Density of states near the Fermi level and substitution energy of point defects in crystals that contain boron: calculated values

We calculated the density of states near the Fermi level and substitution energy of 12 point defects in crystals that contain boron with PBEsol, using GPAW 26.7.0, and collected the results in the table below.

| crystal | crystal structure | defect | DOS within 0.4 eV of the Fermi level (states/eV per atom) | substitution energy (eV) |
|---|---|---|---|---|
| Mn2Co21B6 | Fm-3m | Pt-doped, cell of 29 atoms | 1.149 | 0.24 |
| Mn2B | I4/mcm | S-doped, cell of 24 atoms | 1.041 | 1.62 |
| Fe2B | I4/mcm | Co-doped, cell of 24 atoms | 0.871 | 0.05 |
| ScRh3B | Pm-3m | Al-doped, cell of 35 atoms | 0.551 | 3.16 |
| CoCuBC | Amm2 | Au-doped, cell of 32 atoms | 0.450 | 1.75 |
| VBO3 | R-3c | Ti-doped, cell of 40 atoms | 0.429 | −1.74 |
| MnB2 | P6/mmm | Co-doped, cell of 24 atoms | 0.360 | 1.16 |
| Ta3B4 | Immm | Ti-doped, cell of 35 atoms | 0.259 | −1.07 |
| InBP2 | R3m | Ti-doped, cell of 28 atoms | 0.247 | −2.53 |
| ScTaB4 | Pmmm | Zr-doped, cell of 24 atoms | 0.142 | 0.11 |
| AlB3Sb2P2 | Cmm2 | Si-doped, cell of 32 atoms | 0.129 | 0.60 |
| LaB6 | Pm-3m | Sr-doped, cell of 56 atoms | 0.129 | 0.85 |

The calculations placed Al-doped ScRh3B at the top of the range in substitution energy, with 3.16 eV, and Ti-doped InBP2 at the bottom, with −2.53 eV. We found no systematic connection between the substitution energy and the density of states near the Fermi level here. The defects were treated as neutral, and their energies refer to atoms exchanged with the pure elements.